Consider the following 9 crystals that contain tellurium. Their band gap, maximum zone-centre phonon frequency without LO shift and density were calculated using VASP at the optB86b-vdW level, and the results are given in the table. The mean atomic mass listed here is fixed by the formula and is not part of the computed data.

```json
[
  {"crystal": "NbTe2 (CdI2 type)", "mean atomic mass (u)": 116.0, "band gap (eV)": 0.000, "max. phonon at Γ, no LO shift (cm⁻¹)": 256.5, "density (g/cm³)": 7.29},
  {"crystal": "CdSn3Pb2Te6 (P4/mmm)", "mean atomic mass (u)": 137.4, "band gap (eV)": 0.000, "max. phonon at Γ, no LO shift (cm⁻¹)": 125.6, "density (g/cm³)": 7.08},
  {"crystal": "MoTe2 (P6_3/mmc)", "mean atomic mass (u)": 117.0, "band gap (eV)": 0.715, "max. phonon at Γ, no LO shift (cm⁻¹)": 285.2, "density (g/cm³)": 7.68},
  {"crystal": "PtTe2 (CdI2 type)", "mean atomic mass (u)": 150.1, "band gap (eV)": 0.000, "max. phonon at Γ, no LO shift (cm⁻¹)": 164.8, "density (g/cm³)": 9.95},
  {"crystal": "Pb4TeSe3 (Pm-3m)", "mean atomic mass (u)": 149.2, "band gap (eV)": 0.195, "max. phonon at Γ, no LO shift (cm⁻¹)": 105.9, "density (g/cm³)": 8.11},
  {"crystal": "AlAgTe2 (I-42d)", "mean atomic mass (u)": 97.5, "band gap (eV)": 1.080, "max. phonon at Γ, no LO shift (cm⁻¹)": 307.6, "density (g/cm³)": 5.28},
  {"crystal": "ZnTe (P6_422)", "mean atomic mass (u)": 96.5, "band gap (eV)": 0.349, "max. phonon at Γ, no LO shift (cm⁻¹)": 194.3, "density (g/cm³)": 6.16},
  {"crystal": "AlAuTe2 (I-42d)", "mean atomic mass (u)": 119.8, "band gap (eV)": 0.208, "max. phonon at Γ, no LO shift (cm⁻¹)": 303.8, "density (g/cm³)": 6.59},
  {"crystal": "BaSrTe2 (R-3m)", "mean atomic mass (u)": 120.0, "band gap (eV)": 1.577, "max. phonon at Γ, no LO shift (cm⁻¹)": 133.6, "density (g/cm³)": 5.03}
]
```

The band gap and the density broadly move in opposite directions: the crystals with a larger band gap are, for the most part, those with a lower density. This does not hold for every pair. Although the band gap of MoTe2 (0.715 eV) is larger than that of CdSn3Pb2Te6 (0.000 eV), the density of MoTe2 is higher: 7.68 g/cm³ against 7.08 g/cm³. A further case runs against the trend. For Pb4TeSe3 the band gap is 0.195 eV and for NbTe2 it is 0.000 eV, so Pb4TeSe3 has the larger band gap. Even so, the density of Pb4TeSe3, 8.11 g/cm³, is higher than the 7.29 g/cm³ of NbTe2.